# Crystals with the bcc structure: mean nearest-neighbour distance, density and elastic constant C44 from calculation

Using SevenNet at the SevenNet-0 level, the mean nearest-neighbour distance, density and elastic constant C44 were worked out for 7 crystals with the bcc structure, as the table shows.

\begin{tabular}{lrrr}
\hline
crystal & mean nearest-neighbour distance (Å) & density (g/cm³) & C44 (GPa) \\
\hline
Mn & 2.43 & 8.273 & 82 \\
Mo & 2.74 & 10.028 & 5 \\
Ag & 2.87 & 9.894 & 36 \\
Li & 2.97 & 0.572 & 10 \\
Sc & 3.18 & 3.007 & 12 \\
Bi & 3.46 & 10.916 & 10 \\
Ba & 4.26 & 3.831 & 16 \\
\hline
\end{tabular}

In this table, the density and the elastic constant C44 showed no clear relation to each other. At one end of the range was Mn, with an elastic constant C44 of 82 GPa. At the other was Mo, with 5 GPa. Mo and Ag had nearly the same density, 10.028 g/cm³ and 9.894 g/cm³, but clearly different elastic constants C44: 5 GPa and 36 GPa.